Calculated values of volume per atom and minimum optical phonon frequency are given below for 20 crystals that contain carbon. All calculations were performed with r2SCAN in VASP 6.6.1.

| crystal | structure | volume per atom (Å³) | min. optical phonon at Γ (cm⁻¹) |
|---|---|---|---|
| ReC2 | P6_3/mmc | 9.7 | -62 |
| TiC | WC type | 10.8 | 24 |
| ZrSiC2 | P3m1 | 13.4 | 32 |
| ScAl3C3 | P6_3/mmc | 11.6 | 59 |
| ZrTa2C3 | P-3m1 | 11.7 | 94 |
| Nb2GeC | P6_3/mmc | 14.3 | 105 |
| TaWC2 | P4/mmm | 10.7 | 112 |
| CdNi3C | Pm-3m | 11.2 | 130 |
| HfSiC2 | R3m | 13.1 | 141 |
| Si2GeC | Pmm2 | 15.5 | 168 |
| ZrTaCN | P4/mmm | 11.7 | 173 |
| TaNbC2 | P4/mmm | 11.2 | 178 |
| NbV3C4 | Pm-3m | 9.6 | 211 |
| Si7GeC8 | F-43m | 10.5 | 213 |
| MoSiC2 | P-4m2 | 11.8 | 214 |
| Si4GeC3 | P-43m | 12.7 | 216 |
| Cr2C | CdI2 type | 9.7 | 262 |
| Mg2C | antifluorite | 13.2 | 383 |
| Si3C5 | P-43m | 9.2 | 395 |
| WC | WC type | 10.4 | 566 |

In these data, the volume per atom gives no clear indication of the minimum optical phonon frequency. Although the volume per atom is almost equal for ReC2 (9.7 Å³) and NbV3C4 (9.6 Å³), the minimum optical phonon frequency differs clearly, at -62 cm⁻¹ against 211 cm⁻¹. At the top of the range in minimum optical phonon frequency stands WC with 566 cm⁻¹. At the bottom stands ReC2 with -62 cm⁻¹. The structure is not stable in this form wherever an imaginary phonon frequency is found. In the table, these frequencies are given as negative numbers.